### Calculated values of densities of states near the Fermi level for crystals that contain niobium

We calculated the densities of states near the Fermi level of 12 crystals that contain niobium with BLYP, running VASP 6.6.1, and the values are set out in the table below. All structures used here had first been relaxed with PBEsol. The mean atomic mass listed in the table followed from the formula alone, not from the calculations.

| crystal | structure | mean atomic mass (u) | DOS within 0.2 eV of the Fermi level (states/eV per atom) |
|---|---|---|---|
| NbN | WC type | 53.5 | 0.12 |
| TaNb3N4 | Imm2 | 64.5 | 0.19 |
| NbN | wurtzite | 53.5 | 0.31 |
| Ta2NbC3 | P-3m1 | 81.8 | 0.31 |
| Ta3NbC4 | I4/mmm | 85.5 | 0.32 |
| Nb4CN3 | Cmmm | 53.2 | 0.41 |
| Nb4VC5 | R-3m | 48.3 | 0.44 |
| ZrNbSi2 | P2_1/m | 60.1 | 0.48 |
| ZrNbSiGe | Pmmm | 71.2 | 0.50 |
| NbZn2Fe | P4/mmm | 69.9 | 0.56 |
| ZrTi2NbSi4 | Pmmm | 49.0 | 0.57 |
| Nb3Al | R-3m | 76.4 | 0.81 |

Among the crystals of the table, Nb3Al had the highest density of states near the Fermi level, at 0.81 states/eV per atom, and NbN (WC type) the lowest, at 0.12 states/eV per atom. No clear relation between the density of states near the Fermi level and the mean atomic mass appeared in this table. The mean density of states near the Fermi level was 0.26 states/eV per atom for the 4 crystals that contain nitrogen and 0.50 states/eV per atom for the others.